The table below gives the mean nearest-neighbour distance, Drude plasma energy, maximum atomic spin moment and c-axis product of resistivity and mean free path of 10 crystals of space group P4/mmm, which I calculated with PBE in Quantum ESPRESSO 7.5.

| crystal | mean nearest-neighbour distance (Å) | Drude plasma energy (eV) | max. spin moment of an atom (μB) | c-axis product of resistivity and mean free path (×10⁻¹⁶ Ω m²) |
|---|---|---|---|---|
| TiMo | 2.6484 | 6.9 | 0.19 | 5.84 |
| FePt | 2.6941 | 6.5 | 3.02 | 10.25 |
| MnAl | 2.6204 | 5.5 | 2.38 | 7.76 |
| NiPt | 2.6424 | 7.1 | 0.80 | 4.86 |
| CoRu | 2.5803 | 7.8 | 1.00 | 4.20 |
| FeNi | 2.5172 | 6.5 | 2.71 | 7.82 |
| MnGa | 2.6505 | 5.4 | 2.55 | 8.43 |
| CoPd | 2.6593 | 6.6 | 2.00 | 6.38 |
| NbCrCN | 2.1303 | 5.6 | 2.22 | 10.69 |
| CoAu | 2.7326 | 6.4 | 1.91 | 7.07 |

I see a general tendency for c-axis product of resistivity and mean free path and maximum atomic spin moment to increase together. The tendency does not hold for NbCrCN and FeNi. Although NbCrCN has the larger c-axis product of resistivity and mean free path, 10.69 ×10⁻¹⁶ Ω m² compared with 7.82 ×10⁻¹⁶ Ω m², its maximum atomic spin moment of 2.22 μB is smaller than the 2.71 μB of FeNi. At the top end of c-axis product of resistivity and mean free path is NbCrCN with 10.69 ×10⁻¹⁶ Ω m². At the bottom end is CoRu with 4.20 ×10⁻¹⁶ Ω m². I find a mean c-axis product of resistivity and mean free path of 5.88 ×10⁻¹⁶ Ω m² for the 3 crystals that contain cobalt and of 7.95 ×10⁻¹⁶ Ω m² for the remainder.